**Calculated formation energy, degree of spin polarisation near the Fermi level, net spin moment per atom and Fermi velocity for crystals of the CdI2 type**

For 6 crystals of the CdI2 type, the formation energy, degree of spin polarisation near the Fermi level, net spin moment per atom and Fermi velocity were calculated with PBEsol using Quantum ESPRESSO 7.5, and the results are given below.

```
crystal	formation energy (eV/atom)	degree of spin polarisation (%)	net moment per atom (μB)	mean Fermi velocity (×10⁵ m/s)
Co2Ni	0.0024	67	1.3	3.40
FeCo2	0.0494	57	1.9	3.10
Co2Cu	0.0763	54	1.1	3.96
Ni2Pd	0.0793	77	0.6	2.58
CoCu2	0.1074	58	0.5	3.92
CoAg2	0.3430	70	0.6	3.66
```

Crystals with a higher formation energy mostly had a smaller net spin moment per atom. FeCo2 and Co2Ni did not follow this tendency. FeCo2 had the higher formation energy of the two (0.0494 eV/atom against 0.0024 eV/atom), but its net spin moment per atom of 1.9 μB was larger than the 1.3 μB of Co2Ni. At 0.3430 eV/atom, CoAg2 showed the highest formation energy of the table. Co2Ni showed the lowest formation energy, at 0.0024 eV/atom.